## Electron affinity and minimum direct gap across films with (10-10) faces

Calculated electron affinity and minimum direct gap for 6 films with (10-10) faces. Method: TPSS. Code: VASP 6.6.1. Structures were relaxed beforehand with a different method, PBE.

\begin{tabular}{lrrrr}
\hline
crystal & crystal structure & film & electron affinity (eV) & minimum direct gap (eV) \\
\hline
InAs(10-10) & wurtzite & 15.1 Å & 4.43 & 0.44 \\
CdS(10-10) & P6\_3mc & 10.9 Å & 4.44 & 1.32 \\
AlN(10-10) & wurtzite & 13.5 Å & 2.82 & 2.90 \\
MgO(10-10) & wurtzite & 5.7 Å & 2.43 & 3.25 \\
CsCdBr3(10-10) & P6\_3/mmc & 13.7 Å & 2.58 & 3.34 \\
LiI(10-10) & wurtzite & 15.8 Å & 1.97 & 4.68 \\
\hline
\end{tabular}

CdS(10-10) has the largest electron affinity in the table, 4.44 eV. LiI(10-10) has the smallest, 1.97 eV. Crystals with a larger electron affinity mostly have a smaller minimum direct gap. Not without exceptions. CdS(10-10) is an exception with respect to InAs(10-10). Its electron affinity is larger (4.44 eV against 4.43 eV), but its minimum direct gap is larger (1.32 eV against 0.44 eV).